For 9 crystals of space group R3m, the table gives the minimum optical phonon frequency, elastic constant C13 and mean nearest-neighbour distance. The values come from calculations with SevenNet-l3i5, carried out in SevenNet 0.13.0.

\begin{tabular}{lrrr}
\hline
crystal & min. optical phonon at Γ (cm⁻¹) & C13 (GPa) & mean nearest-neighbour distance (Å) \\
\hline
HfTi3VN5 & 95.65 & 213 & 2.13 \\
CoNiRu2Si8 & 71.73 & 155 & 2.35 \\
HfCrCN & 118.73 & 133 & 2.15 \\
Zn2Si2C3 & 64.15 & 117 & 1.92 \\
GaB3Sb2P2 & 68.73 & 46 & 2.11 \\
Zn3Cd2Se2S3 & 26.92 & 39 & 2.44 \\
Ga2In2SbAs3 & 29.88 & 31 & 2.58 \\
Mn2ZnCdTe4 & 24.30 & 28 & 2.73 \\
Mg5Te4S & 27.68 & 20 & 2.71 \\
\hline
\end{tabular}

Among these crystals, HfCrCN reaches the highest minimum optical phonon frequency. The crystal with the lowest minimum optical phonon frequency is Mn2ZnCdTe4. As a rule, a higher elastic constant C13 goes with a higher minimum optical phonon frequency, though the rule need not hold for every pair. One exception is HfTi3VN5. Its elastic constant C13 of 213 GPa exceeds the 133 GPa of HfCrCN, but its minimum optical phonon frequency (95.65 cm⁻¹) is lower than that of HfCrCN (118.73 cm⁻¹). A mean minimum optical phonon frequency of 38.46 cm⁻¹ holds for the 3 crystals that contain zinc. The rest have a mean of 68.73 cm⁻¹.